### Density of states near the Fermi level, maximum atomic spin moment and degree of spin polarisation near the Fermi level of crystals that contain nickel

For 7 crystals that contain nickel, the table reports density of states near the Fermi level, maximum atomic spin moment and degree of spin polarisation near the Fermi level as obtained from calculations with optB88-vdW. These calculations were carried out in VASP. The crystal structures were relaxed beforehand with PBE. The mean atomic mass is not a calculated result. It follows directly from the chemical formula.

<table>
<tr><th>crystal</th><th>mean atomic mass (u)</th><th>DOS within 0.2 eV of the Fermi level (states/eV per atom)</th><th>max. spin moment of an atom (μB)</th><th>degree of spin polarisation (%)</th></tr>
<tr><td>Fe5Ni (Cmmm)</td><td>56.32</td><td>0.954</td><td>2.58</td><td>51.40</td></tr>
<tr><td>FeNi (P4mm)</td><td>57.27</td><td>0.779</td><td>2.61</td><td>42.80</td></tr>
<tr><td>Mn2Ni5 (Immm)</td><td>57.62</td><td>1.098</td><td>3.34</td><td>44.27</td></tr>
<tr><td>Co3Ni4Ag (P2/m)</td><td>64.93</td><td>1.335</td><td>1.71</td><td>75.41</td></tr>
<tr><td>CoNi2Ru (F-43m)</td><td>69.35</td><td>1.583</td><td>1.71</td><td>2.78</td></tr>
<tr><td>Ni5Pd2 (Immm)</td><td>72.33</td><td>1.666</td><td>0.74</td><td>79.54</td></tr>
<tr><td>NiCuIr (Fmm2)</td><td>104.82</td><td>1.351</td><td>0.43</td><td>18.55</td></tr>
</table>

The degree of spin polarisation near the Fermi level varies without a clear dependence on the mean atomic mass. Of the crystals listed, Ni5Pd2 has the highest degree of spin polarisation near the Fermi level, at 79.54 %. The lowest degree of spin polarisation near the Fermi level belongs to CoNi2Ru, at 2.78 %.